Values of distance to the site's neighbours and change in volume per atom calculated for point defects in crystals that contain molybdenum

The 11 point defects in crystals that contain molybdenum in the table were treated with PBE in VASP 6.6.1, and their distance to the site's neighbours and change in volume per atom are given as calculated.

| crystal | crystal structure | defect | mean distance to neighbours (Å) | change in volume (%) |
|---|---|---|---|---|
| TiMoC | P3m1 | B-doped, cell of 27 atoms | 2.166 | 0.5 |
| TiMo3N4 | P-6m2 | 6.25% S | 2.325 | 3.0 |
| WMoC2 | P-3m1 | 11.1% In | 2.337 | 1.7 |
| V3Co4MoSi4 | P-43m | 25% Ga | 2.425 | 1.3 |
| MoP2 | P6_3/mmc | Ta-doped, cell of 24 atoms | 2.467 | 0.8 |
| W3MoSi5Ge3 | Cm | 16.7% Zn | 2.680 | 0.0 |
| MoGe2 | I4/mmm | Re-doped, cell of 27 atoms | 2.734 | -0.2 |
| W3Mo2Si6Ge4 | I4mm | 12.5% As | 2.742 | 0.3 |
| Mo3Sb7 | Im-3m | As-doped, cell of 40 atoms | 2.879 | -0.8 |
| Al10WMo | P312 | 3.33% Pb | 2.906 | 2.3 |
| NbAlMoC | P-6m2 | 25% Cd | 3.097 | 2.6 |

Knowing the distance to the site's neighbours of a crystal in this set says little about its change in volume per atom. With a distance to the site's neighbours of 2.879 Å, As-doped Mo3Sb7 nearly matches Al10WMo with 3.33% Pb at 2.906 Å, yet the change in volume per atom differs markedly, -0.8 % against 2.3 %.